Project table of crystals that contain sulfur with density and volume per atom

For this entry we calculated the density and volume per atom of 6 crystals that contain sulfur, using SevenNet-l3i5 as implemented in SevenNet 0.13.0. The mean atomic mass is not a calculated result. It follows directly from the formula.

| crystal | mean atomic mass (u) | density (g/cm³) | volume per atom (Å³) |
|---|---|---|---|
| Rb4MoS4 (P-43m) | 63 | 2.99 | 34.987 |
| GaInS2 (I222) | 62 | 4.32 | 23.904 |
| ReMoS6 (P4/m) | 59 | 4.66 | 21.147 |
| Zr2CS (P6_3/mmc) | 57 | 6.02 | 15.623 |
| Cu3SbS4 (P-43m) | 55 | 4.29 | 21.336 |
| Mg5TeS4 (I4/m) | 38 | 3.21 | 19.521 |

The volume per atom ranges from 15.623 Å³ for Zr2CS up to 34.987 Å³ for Rb4MoS4. Where the mean atomic mass is higher, the volume per atom is usually larger too. For ReMoS6 and Cu3SbS4 the rule breaks down. The mean atomic mass is 59 u for ReMoS6 and 55 u for Cu3SbS4, while the volume per atom is 21.147 Å³ for ReMoS6 and 21.336 Å³ for Cu3SbS4, so the volume per atom of ReMoS6 is smaller. For Rb4MoS4 the mean atomic mass is 63 u and the volume per atom is 34.987 Å³. For GaInS2 the mean atomic mass is almost the same, 62 u, but the volume per atom is 23.904 Å³.